The formation energy and density of crystals of space group Pmn2_1 from calculation

The following table gives 10 crystals of space group Pmn2_1 together with their formation energy and density, as obtained from PBE calculations run in VASP 6.6.1. A word of caution: calculations like these say nothing about whether every crystal here can be made, and some of them are known only on paper.

```
crystal     formation energy (eV/atom)  density (g/cm³)
CuSeS                            -0.08            5.269
Ga2AsN                           -0.12            5.575
HfTaSiGe                         -0.29           10.950
Co2ReWP2                         -0.40           12.597
NbVSe5                           -0.48            4.329
MnFeNi2P2                        -0.53            7.220
NbCo2NiSi2                       -0.53            7.259
YNbSi2                           -0.70            5.433
MgZn3O4                          -1.75            4.782
TaVO5                            -2.54            5.548
```

In this table the formation energy and the density show no clear relation to each other. The density ranges from 4.329 g/cm³ for NbVSe5 up to 12.597 g/cm³ for Co2ReWP2.